This entry covers 6 crystals of space group P3m1 that contain carbon. Their density of states near the Fermi level and formation energy come from LDA calculations run in VASP. The column for the mean atomic mass is taken from the formula rather than from the calculations.

```
crystal   DOS within 0.2 eV of the Fermi level (states/eV per atom)  formation energy (eV/atom)  mean atomic mass (u)
Si3C                                                            0.2                      0.2863                    24
BaSiCO                                                          0.8                     −0.0026                    48
NbVC                                                            0.6                     −0.4628                    52
V2GeSnC2                                                        0.9                      0.5139                    53
TaNbVC3                                                         0.4                     −0.5746                    60
TaNbC                                                           0.3                     −0.5847                    95
```

V2GeSnC2 has the highest formation energy in the table, at 0.5139 eV/atom, and TaNbC the lowest, at −0.5847 eV/atom. As a rule, the formation energy goes down as the mean atomic mass goes up, though not in every case. V2GeSnC2 does not fit this tendency. Its mean atomic mass is higher than that of BaSiCO (53 u against 48 u), yet its formation energy is higher (0.5139 eV/atom against −0.0026 eV/atom). The 3 crystals that contain niobium have a mean formation energy of −0.5407 eV/atom, the others one of 0.2659 eV/atom. NbVC and V2GeSnC2 have nearly the same mean atomic mass (52 u and 53 u) but clearly different formation energies (−0.4628 eV/atom and 0.5139 eV/atom).